Single layers: mean nearest-neighbour distance and band gap

For 14 single layers, mean nearest-neighbour distance and band gap were calculated with PBEsol using GPAW. The results are tabulated below.

```
crystal       mean nearest-neighbour distance (Å)  band gap (eV)
ReMoS4                                      2.378           0.00
FeNiPBr                                     2.203           0.00
As3PTe2C4                                   2.014           0.00
Ge3Se4S2                                    2.474           0.00
ZrTi3Se8                                    2.555           0.00
NbSe2                                       2.586           0.00
Nb2SeS3                                     2.476           0.00
Sn4SO3                                      2.186           1.75
AlTe                                        2.613           1.50
Zr2Ti2Te5Se3                                2.655           0.00
Sb4Te5Se                                    2.849           0.76
Cd4TeSeS2                                   2.678           0.00
TaW2S6                                      2.409           0.00
YAsTeSe2                                    2.771           0.96
```

The mean nearest-neighbour distance is largest for Sb4Te5Se, at 2.849 Å, and smallest for As3PTe2C4, at 2.014 Å. The mean nearest-neighbour distance and the band gap show no clear relation in this table. NbSe2 and AlTe match closely in mean nearest-neighbour distance, at 2.586 Å and 2.613 Å, while their band gap values, 0.00 eV and 1.50 eV, are clearly apart.